**Table of Poisson's ratio, elastic constant C12, electron–phonon coupling constant and volume per atom: crystals that contain copper**

This entry records Poisson's ratio, elastic constant C12, electron–phonon coupling constant and volume per atom for 9 crystals that contain copper. None of the values are measured: each comes from a PBEsol calculation in the unnamed code.

```
crystal              Poisson's ratio  C12 (GPa)  electron–phonon coupling λ  volume per atom (Å³)
Sr2NiCuP2 (P-6m2)              0.252       62.9                       0.208                19.676
Ti3Cu (Pm-3n)                  0.304       80.5                       0.620                14.950
Zr3Al3Cu2Pt (P-62m)            0.271       83.6                       0.262                16.626
TiAlCuAg (P4mm)                0.323       87.5                       0.347                14.736
CuO (P4_2/mmc)                 0.430       88.8                       0.422                10.666
AlCuIrRu (P3m1)                0.290      143.0                       0.392                13.365
TiAlCuIr (F-43m)               0.366      180.8                       0.864                13.756
TiCuAgRu (I-4m2)               0.356      215.8                       0.179                13.952
Cu6RhIr (P-6m2)                0.410      220.4                       0.258                12.049
```

Elastic constant C12 runs from 62.9 GPa for Sr2NiCuP2 up to 220.4 GPa for Cu6RhIr. Elastic constant C12 and volume per atom broadly run against each other here: a higher elastic constant C12 usually comes with a smaller volume per atom. TiCuAgRu goes against this: its elastic constant C12 is higher than that of CuO (215.8 GPa against 88.8 GPa), yet its volume per atom is larger (13.952 Å³ against 10.666 Å³). Mean elastic constant C12: 181.4 GPa for the 3 crystals that contain iridium, 103.2 GPa for all the others. Not all of these crystals need exist outside calculations. Some are purely hypothetical, and these results say nothing about whether they can be made.